Crystals of space group P-3m1: density and volume per atom

None of the numbers in this table were measured. They are the density and volume per atom of 10 crystals of space group P-3m1, computed with r2SCAN in VASP 6.6.1. Only the mean atomic mass does not come from the calculations, since it is determined by the formula. Calculations of this kind do not show whether all of these crystals can actually be made, and some of them exist only on paper.

\begin{tabular}{lrrr}
\hline
crystal & density (g/cm³) & mean atomic mass (u) & volume per atom (Å³) \\
\hline
SiGe5 & 4.9 & 65.2 & 22.26 \\
Cd3Se2S & 6.6 & 87.9 & 22.12 \\
Cu5PdSn6 & 8.3 & 94.7 & 18.84 \\
Y2CuAgO4 & 5.4 & 51.7 & 15.91 \\
Cu3Pt2 & 12.8 & 116.2 & 15.04 \\
Ba3HfSn2O9 & 7.6 & 64.8 & 14.23 \\
Hf2GeN4 & 8.5 & 69.4 & 13.59 \\
CrMoP2 & 6.5 & 52.5 & 13.36 \\
K2BaMgP2O8 & 3.9 & 30.7 & 13.15 \\
Al2PN & 3.5 & 24.7 & 11.59 \\
\hline
\end{tabular}

No crystal here exceeds Cu3Pt2 in density, which reaches 12.8 g/cm³, and none falls below Al2PN, at 3.5 g/cm³. As a rule of thumb, the density follows the mean atomic mass here. A crystal whose mean atomic mass is higher mostly has a density that is higher. The tendency does not hold everywhere. Compared with CrMoP2, SiGe5 has a higher mean atomic mass (65.2 u against 52.5 u) but a lower density (4.9 g/cm³ against 6.5 g/cm³). Of the two, SiGe5 is the less dense even though its atoms are heavier. The explanation lies entirely in the space they occupy: 22.26 Å³ per atom in SiGe5, against 13.36 Å³ in CrMoP2.